# Calculated formation energy and minimum optical phonon frequency of crystals of three elements

This memo covers 12 crystals of three elements. Their formation energy and minimum optical phonon frequency were calculated with CP2K 2026.2 using PBE, and the results are tabulated below.

```
crystal          structure  formation energy (eV/atom)  min. optical phonon at Γ (cm⁻¹)
CaZrO3    cubic perovskite                       -3.13                           -167.6
KLaCl4                R-3m                       -2.34                             56.0
TaInO4               P-4m2                       -2.22                            -33.0
LiScS2                R-3m                       -1.83                            181.3
BaPbO2              P4/mmm                       -1.74                           -213.0
Y2CuS4              I4/mmm                       -1.35                            -96.4
LuTaSe4              P-4m2                       -0.85                            -77.8
LuNi2Ge2            I4/mmm                       -0.59                             69.3
TiSnSe4              I-4m2                       -0.48                            -89.1
TiNbRu2            Heusler                       -0.46                            170.7
TiVSi2                Pmmm                       -0.42                             75.8
GaIn3Sb4             P-43m                       -0.14                            -82.8
```

Comparing minimum optical phonon frequency with formation energy across the table shows no obvious pattern. The 3 crystals that contain oxygen have a mean minimum optical phonon frequency of -137.9 cm⁻¹, against 23.0 cm⁻¹ for the remainder. Where the table gives a phonon frequency below zero, this is an imaginary frequency, and the structure cannot be regarded as stable in this form.